Here are 11 crystals of space group F-43m with their band gap and formation energy. Every value comes from a PBEsol calculation in ABINIT.

| crystal | band gap (eV) | formation energy (eV/atom) |
|---|---|---|
| BaSrHfNbO6 | 0.0 | −3.1591 |
| BaSrZrNbO6 | 0.0 | −3.1290 |
| KVAgF6 | 0.0 | −2.4275 |
| NaInGeF6 | 4.0 | −2.3969 |
| Mg4TeO7 | 0.7 | −2.0136 |
| CsRbAl2Cl6 | 1.7 | −1.5724 |
| CsRbIn2Cl6 | 1.1 | −1.4866 |
| LiMgRhSn | 0.0 | −0.5388 |
| Li2ZnAl | 0.0 | −0.2215 |
| TaNbRuW | 0.0 | −0.1126 |
| TaRuW2 | 0.0 | −0.0372 |

Sorting by band gap does not put the formation energy in any recognisable order. Split the table: the 3 crystals that contain oxygen average −2.7672 eV/atom in formation energy, the remaining ones −1.0992 eV/atom. Looking at formation energy, the range runs from −3.1591 eV/atom for BaSrHfNbO6 up to −0.0372 eV/atom for TaRuW2.